# Maximum gap near the Fermi level and maximum atomic spin moment of point defects in crystals that contain silicon

For 9 point defects in crystals that contain silicon, the maximum gap near the Fermi level and maximum atomic spin moment below were calculated with PBEsol in VASP.

\begin{tabular}{lrrrr}
\hline
crystal & crystal structure & defect & max. gap near the Fermi level (eV) & max. spin moment of an atom (μB) \\
\hline
Hf2SiSnO8 & I-4m2 & Y-doped, cell of 24 atoms & 3.295 & 0.1 \\
SiCO4 & C222\_1 & Al-doped, cell of 24 atoms & 6.202 & 0.1 \\
ScInSi2O7 & C2 & Pb-doped, cell of 44 atoms & 2.375 & 0.3 \\
SiGeO4 & Cm & 25\% B & 4.268 & 0.3 \\
ThHfSi2O8 & I-4m2 & P-doped, cell of 36 atoms & 1.760 & 0.3 \\
Si3N4 & P6\_3/m & far pair of C dopants, cell of 28 atoms & 2.861 & 0.3 \\
HfSiO4 & I4\_1/amd & 25\% Na & 4.769 & 0.4 \\
TiSiO4 & C2 & 12.5\% N & 2.497 & 0.5 \\
Si2GeO6 & C2 & V-doped, cell of 36 atoms & 3.344 & 0.9 \\
\hline
\end{tabular}

Knowing the maximum gap near the Fermi level of a crystal in this table says little about its maximum atomic spin moment. Y-doped Hf2SiSnO8 and V-doped Si2GeO6 have nearly the same maximum gap near the Fermi level (3.295 eV and 3.344 eV) but clearly different maximum atomic spin moment: 0.1 μB against 0.9 μB. The maximum gap near the Fermi level is largest for Al-doped SiCO4 (6.202 eV) and smallest for P-doped ThHfSi2O8 (1.760 eV).